### Calculated density of states near the Fermi level, mean nearest-neighbour distance and band gap for crystals that contain boron

The table lists density of states near the Fermi level, mean nearest-neighbour distance and band gap for 12 crystals that contain boron, calculated with AM05 in SIESTA.

```
crystal           DOS within 0.2 eV of the Fermi level (states/eV per atom)  mean nearest-neighbour distance (Å)  band gap (eV)
VBO3 (R-3c)                                                            0.42                               1.5131          0.000
TiBO3 (R-3c)                                                           0.64                               1.5216          0.000
HfB2 (P6/mmm)                                                          0.10                               2.0378          0.000
W4BS (I-4m2)                                                           0.61                               2.2275          0.000
GaBSbAs (P3m1)                                                         0.42                               2.2723          0.000
TaB (rock salt)                                                        0.18                               2.2774          0.000
InB4Sb4As (R3m)                                                        0.23                               2.2901          0.000
InBSbAs (Pmm2)                                                         0.46                               2.2934          0.000
AlBSb2 (Cm)                                                            0.32                               2.3025          0.000
Zr2BC (R-3m)                                                           0.42                               2.3587          0.000
GaCuBTe4 (I-4)                                                         0.38                               2.3893          0.000
ZrHfSiB (P4/mmm)                                                       0.39                               2.5418          0.000
```

The mean nearest-neighbour distance and the density of states near the Fermi level show no clear relation in this table. InB4Sb4As and InBSbAs match closely in mean nearest-neighbour distance, at 2.2901 Å and 2.2934 Å, while their density of states near the Fermi level values, 0.23 states/eV per atom and 0.46 states/eV per atom, are clearly apart.